**Calculated values: mean nearest-neighbour distance, effective electron mass and formation energy of crystals of four elements**

In the following table, 12 crystals of four elements are compared by their mean nearest-neighbour distance, effective electron mass and formation energy, as calculated with PBE in CP2K.

```
crystal	mean nearest-neighbour distance (Å)	electron mass (mₑ)	formation energy (eV/atom)
ScZnInO4 (R3m)	2.0579	0.254	-2.17
HfSi2SnO8 (Pmmm)	1.9007	0.303	-2.29
AlB3P2N2 (P3m1)	1.7437	0.310	-0.48
Mg2HfTiO6 (R3m)	1.9462	0.394	-2.74
Sr3Hf2SnO9 (P4/mmm)	2.2321	0.413	-2.97
Sr2ZrGeO6 (C2/m)	2.0938	0.446	-2.75
Sr2ScTaO6 (Pmm2)	2.1291	0.543	-3.20
Ba2SrTi3O9 (Cmmm)	2.1629	0.571	-3.11
CaHf2PbO6 (P4/mmm)	2.2203	0.611	-2.95
ZrSnTeS3 (P1)	2.4872	0.854	-0.66
SrSiGe2S5 (Cm)	2.3912	1.609	-0.63
Cs4PdPtF12 (R-3m)	2.2600	7.015	-2.17
```

A larger mean nearest-neighbour distance tends to go with a larger effective electron mass, although the relation is not strict. The tendency does not hold for ScZnInO4 and AlB3P2N2: ScZnInO4 has the larger mean nearest-neighbour distance of the two, 2.0579 Å against 1.7437 Å, but its effective electron mass, 0.254 mₑ, is smaller than that of AlB3P2N2, 0.310 mₑ. Averaged over the 8 crystals that contain oxygen, the effective electron mass is 0.442 mₑ. The remaining crystals give a mean of 2.447 mₑ.

Whether every one of these crystals can actually be made is not settled by such calculations. Some are known only on paper.